# Table of mean nearest-neighbour distance, Fermi velocity and maximum atomic spin moment, crystals of space group F-43m that contain germanium

For 10 crystals of space group F-43m that contain germanium, the mean nearest-neighbour distance, Fermi velocity and maximum atomic spin moment were calculated with PBEsol in GPAW 26.7.0. The values are given below.

| crystal | mean nearest-neighbour distance (Å) | mean Fermi velocity (×10⁵ m/s) | max. spin moment of an atom (μB) |
|---|---|---|---|
| MnAgPtGe | 2.7098 | 5.665 | 3.7 |
| MnNiAuGe | 2.6442 | 4.813 | 3.6 |
| MnNiPdGe | 2.5753 | 4.726 | 3.5 |
| MnNiPtGe | 2.5881 | 4.571 | 3.4 |
| BeCoNiGe | 2.3773 | 3.836 | 0.5 |
| Fe2CoGe | 2.4464 | 3.712 | 2.6 |
| MnNiRhGe | 2.5505 | 3.505 | 3.4 |
| MnCoNiGe | 2.4684 | 2.875 | 3.1 |
| MnNiRuGe | 2.5393 | 2.840 | 3.2 |
| MnFeCoGe | 2.4446 | 1.612 | 2.6 |

MnAgPtGe has the largest maximum atomic spin moment (3.7 μB) and BeCoNiGe the smallest maximum atomic spin moment (0.5 μB). The mean nearest-neighbour distance and the maximum atomic spin moment tend to increase together.

MnNiPtGe and MnNiPdGe run against this. MnNiPtGe has the larger mean nearest-neighbour distance (2.5881 Å against 2.5753 Å), but its maximum atomic spin moment, 3.4 μB, is smaller than the 3.5 μB of MnNiPdGe. Averaged over the 4 crystals that contain cobalt, the maximum atomic spin moment is 2.2 μB. Over the remaining crystals it is 3.5 μB.